# Calculated mean nearest-neighbour distance, density and formation energy for crystals of space group Pmm2

For 8 crystals of space group Pmm2, the mean nearest-neighbour distance, density and formation energy were computed at the PET-OMat-S level with UPET. The values are given in the table. The column for mean atomic mass followed from the composition alone and did not depend on the calculations.

```
crystal       mean nearest-neighbour distance (Å)  density (g/cm³)  formation energy (eV/atom)  mean atomic mass (u)
BaSrAl2Pt2                                  2.817            7.003                      -0.762                 111.5
In2CuAu4Sn                                  2.789           12.095                      -0.099                 150.0
Cu3Ag3SnBi                                  2.744            9.660                       0.113                 105.2
Ge4Te2SeS                                   2.704            5.366                      -0.122                  82.1
MgCdTeSe                                    2.693            4.490                      -0.789                  85.8
Co5Ru3Si2Ge2                                2.381            8.988                      -0.143                  66.6
Ta2Nb2CN2                                   2.184           11.359                      -0.844                  84.0
TiWN2                                       2.156           10.787                      -1.063                  64.9
```

The formation energy tended to rise with the mean nearest-neighbour distance. Against this tendency, the mean nearest-neighbour distance of BaSrAl2Pt2 (2.817 Å) exceeded that of Cu3Ag3SnBi (2.744 Å), while the formation energy of BaSrAl2Pt2, at -0.762 eV/atom, was lower than that of Cu3Ag3SnBi, at 0.113 eV/atom. For Ge4Te2SeS and MgCdTeSe, the mean nearest-neighbour distance was almost equal (2.704 Å against 2.693 Å), whereas the formation energy differed clearly (-0.122 eV/atom against -0.789 eV/atom). Of the crystals listed, Cu3Ag3SnBi had the highest formation energy (0.113 eV/atom) and TiWN2 the lowest (-1.063 eV/atom). Calculations of this kind did not establish whether all of these crystals can be made, and some exist only on paper.